Computed layer spacing and band gap for a set of sheets that contain palladium

For 6 sheets that contain palladium, the layer spacing and band gap were calculated with rev-vdW-DF2, using Quantum ESPRESSO, and are listed below.

```
crystal   layer spacing (Å)  band gap (eV)
PdPtTeS                6.29            0.0
Nb2PdS6                5.87            0.0
PdBr2                  5.66            0.0
PdPtS4                 4.91            0.3
Pd2TeSe3               3.80            0.5
PdS2                   3.72            0.7
```

The band gap and the layer spacing tend to move in opposite directions: where the band gap is larger, the layer spacing is mostly smaller.